What follows is a table of 10 films with (110) faces together with their surface energy and mean nearest-neighbour distance. The values are not measured but calculated, using PET-OMat-S as implemented in UPET 0.3.1.

```
crystal         crystal structure   film  surface energy (J/m²)  mean nearest-neighbour distance (Å)
Li3Cd(110)                  Fm-3m  9.3 Å                   0.54                                 2.84
In2Ir(110)           antifluorite  6.7 Å                   0.93                                 2.74
LuYN2(110)                 P4/mmm  7.1 Å                   1.09                                 2.33
RuSi(110)               CsCl type  8.2 Å                   1.56                                 2.49
CoCu3(110)                  Fm-3m  6.1 Å                   1.65                                 2.45
NbCr2MoN2(110)               P4mm  6.4 Å                   1.69                                 1.99
NbNiSi(110)          half-Heusler  7.9 Å                   1.81                                 2.40
FeNiPt2(110)               P4/mmm  3.8 Å                   2.10                                 2.55
Ta(110)                       bcc  9.3 Å                   2.21                                 2.78
Mn3Si(110)                  Fm-3m  8.0 Å                   2.29                                 2.43
```

Among these crystals the surface energy is highest for Mn3Si(110), at 2.29 J/m², and lowest for Li3Cd(110), at 0.54 J/m². The mean nearest-neighbour distance and the surface energy of these crystals do not appear to be related in any clear way.